**Table of crystals of space group Fmmm with computed mean nearest-neighbour distance and density**

The table below lists mean nearest-neighbour distance and density for 10 crystals of space group Fmmm, all calculated with PET-OMat-S in UPET 0.3.1.

| crystal | mean nearest-neighbour distance (Å) | density (g/cm³) |
|---|---|---|
| CaBiI | 3.133 | 6.0 |
| Ta2W | 2.774 | 17.3 |
| Al7Ni | 2.714 | 3.4 |
| TiMo2 | 2.694 | 8.3 |
| ScCoSn | 2.681 | 6.8 |
| MnFe4 | 2.439 | 8.2 |
| PdPt3S4 | 2.336 | 8.9 |
| La3Ru8B6 | 2.335 | 8.9 |
| YScIn2N4 | 2.322 | 6.6 |
| Ca2LiMg2B3N6 | 1.709 | 2.6 |

There is no obvious pattern linking the density to the mean nearest-neighbour distance in these results. Of all entries, CaBiI has the largest mean nearest-neighbour distance, at 3.133 Å, and Ca2LiMg2B3N6 the smallest, at 1.709 Å.